The table lists outward shift of the neighbours, defect formation energy and maximum shift of a host atom for 10 point defects in crystals that contain gold, all calculated with PBEsol in VASP 6.6.1.

```
crystal    crystal structure                                                                                        defect  mean outward shift of neighbours (Å)  defect formation energy (eV)  max. shift of a host atom (Å)
In3Au2Sn                 R3m                                             Sn-on-In antisite (site 2 of 3), cell of 24 atoms                                 0.002                           0.2                           0.02
Au3Pd             Cu3Au type                                                           Pd-on-Au antisite, cell of 32 atoms                                -0.016                           0.3                           0.03
Cu3Au             Cu3Au type                                                           Au-on-Cu antisite, cell of 32 atoms                                 0.053                           0.4                           0.08
Au                    I4/mmm                         Au vacancy, +1.6% biaxial strain in the (001) plane, cell of 26 atoms                                -0.050                           0.5                           0.06
NaAu2            cubic Laves                                                                  Au vacancy, cell of 23 atoms                                -0.035                           0.6                           0.04
In3Au2Sb                 R3m  Au vacancy (next to 7 In and 1 Sb), +2% biaxial strain in the (0001) plane, cell of 23 atoms                                -0.153                           1.0                           0.27
BeAuSb                Cmc2_1                                                           Be-on-Au antisite, cell of 24 atoms                                -0.055                           1.3                           0.21
ScAuGe                P6_3mc                                                           Sc-on-Ge antisite, cell of 36 atoms                                 0.029                           1.9                           0.15
MgAuSn          half-Heusler                                                                  Mg vacancy, cell of 23 atoms                                 0.023                           2.0                           0.06
InNi2AuBi               P3m1                       Bi-on-Ni antisite (next to 3 Au, 3 Bi, 2 In and 3 Ni), cell of 30 atoms                                 0.167                           2.3                           0.42
```

Set side by side, maximum shift of a host atom and defect formation energy mostly move in the same direction, a larger maximum shift of a host atom going with a higher defect formation energy. An exception is the Au vacancy in In3Au2Sb against the Mg vacancy in MgAuSn. Its maximum shift of a host atom is larger (0.27 Å against 0.06 Å), yet its defect formation energy is lower (1.0 eV against 2.0 eV). At the top of the range sits the Bi-on-Ni antisite in InNi2AuBi, with a defect formation energy of 2.3 eV. The Sn-on-In antisite in In3Au2Sn is at the bottom with 0.2 eV.

These are neutral defects, with energies given for exchange of atoms with the pure elements.